**Zinc-doped crystals: calculated change in volume per atom, distance to the site's neighbours and maximum gap near the Fermi level**

Listed below are change in volume per atom, distance to the site's neighbours and maximum gap near the Fermi level for 14 zinc-doped crystals. None of the values is measured, since all come from r2SCAN calculations in the unnamed code.

```
crystal     crystal structure                      defect  change in volume (%)  mean distance to neighbours (Å)  max. gap near the Fermi level (eV)
CdHgS2                 Pna2_1  Zn-doped, cell of 32 atoms                  −1.8                            2.360                                0.85
GaCuTe2                 I-42d  Zn-doped, cell of 40 atoms                   1.6                            2.652                                0.63
NbAlO4                   Pbcn  Zn-doped, cell of 48 atoms                   1.2                            2.025                                3.16
MnAlO3                    P-1  Zn-doped, cell of 30 atoms                  −1.1                            2.063                                0.93
CaF2                 fluorite  Zn-doped, cell of 24 atoms                  −1.4                            2.281                                7.09
AlAgSnTe4                 I-4  Zn-doped, cell of 35 atoms                  −1.1                            2.657                                0.84
GaAlN2                     Cm  Zn-doped, cell of 36 atoms                   0.3                            1.999                                3.31
Ca2Mg4AsN3                 Cm  Zn-doped, cell of 30 atoms                   1.2                            2.452                                0.91
HfSiO4               I4_1/amd  Zn-doped, cell of 48 atoms                   1.5                            1.821                                5.56
BaSi2                    Pnma  Zn-doped, cell of 48 atoms                   0.0                            2.711                                0.79
MgGa2O4                  Imma  Zn-doped, cell of 56 atoms                   0.5                            1.954                                3.29
BP                   wurtzite  Zn-doped, cell of 72 atoms                   1.5                            2.178                                0.95
BaBBiS4                   P-1  Zn-doped, cell of 42 atoms                  −0.1                            2.198                                2.01
Sc2GaInO6                  R3  Zn-doped, cell of 40 atoms                   0.6                            2.089                                3.64
```

Across the table, the change in volume per atom is largest for Zn-doped GaCuTe2 and smallest for Zn-doped CdHgS2. The two values are 1.6 % and −1.8 %. No systematic trend links the distance to the site's neighbours to the change in volume per atom in this set. With 2.652 Å and 2.657 Å, the distances to the site's neighbours of Zn-doped GaCuTe2 and Zn-doped AlAgSnTe4 are close. Their changes in volume per atom of 1.6 % and −1.1 % are not.